Maximum atomic spin moment, mean nearest-neighbour distance and density across crystals of space group R3

The table lists the maximum atomic spin moment, mean nearest-neighbour distance and density of 7 crystals of space group R3, calculated with PBE in VASP 6.6.1. The densities are probably slightly low, since PBE usually gives slightly larger volumes than measured.

```
crystal     max. spin moment of an atom (μB)  mean nearest-neighbour distance (Å)  density (g/cm³)
ScRuBi2O6                              0.760                                 2.13              8.2
V3GaO6                                 1.068                                 1.76              2.5
Co3Ni3RuGe                             1.435                                 2.40              9.1
Mn3FeGe4                               2.117                                 2.41              8.0
AlFe2BiO6                              3.727                                 1.98              6.5
YFeBi2O6                               3.955                                 2.13              7.5
MgTi2MnO6                              4.320                                 1.93              4.2
```

As a rule, a larger mean nearest-neighbour distance goes with a higher density in this table. One exception: Mn3FeGe4 has a larger mean nearest-neighbour distance than ScRuBi2O6 (2.41 Å against 2.13 Å), while its density is lower (8.0 g/cm³ against 8.2 g/cm³). The density ranges from 2.5 g/cm³ for V3GaO6 to 9.1 g/cm³ for Co3Ni3RuGe.